We calculated the minimum direct gap, mean nearest-neighbour distance, effective hole mass and effective electron mass of 11 crystals that contain magnesium with LDA, using CP2K, and collect the values below.

```
crystal	minimum direct gap (eV)	mean nearest-neighbour distance (Å)	hole mass (mₑ)	electron mass (mₑ)
MgCO3 (R-3c)	5.69	1.4453	3.091	1.15
MgCN2 (R-3m)	4.50	1.4642	1.263	0.88
MgO (wurtzite)	3.23	1.9666	0.920	0.33
MgGaInO4 (Imma)	2.13	2.0174	1.306	0.26
Mg6Te5Se (P3m1)	1.78	2.7196	0.414	0.19
Mg3Cd2O5 (Immm)	1.76	2.1304	1.461	0.25
MgZn2SnO4 (Cm)	1.65	1.9935	1.387	0.22
CaMg2Sb2 (P-3m1)	1.35	2.9004	0.201	0.27
MgZn3Se4 (R3m)	1.32	2.4339	0.253	0.10
MgSn5O6 (P4mm)	1.32	2.1452	1.308	0.35
Y2MgP2Br2 (R3m)	1.08	2.5977	1.580	0.34
```

Crystals with a larger minimum direct gap mostly have a smaller mean nearest-neighbour distance. An exception appears between Mg6Te5Se (minimum direct gap 1.78 eV, mean nearest-neighbour distance 2.7196 Å) and MgSn5O6 (minimum direct gap 1.32 eV, mean nearest-neighbour distance 2.1452 Å). The minimum direct gap is larger for Mg6Te5Se, but its mean nearest-neighbour distance is larger.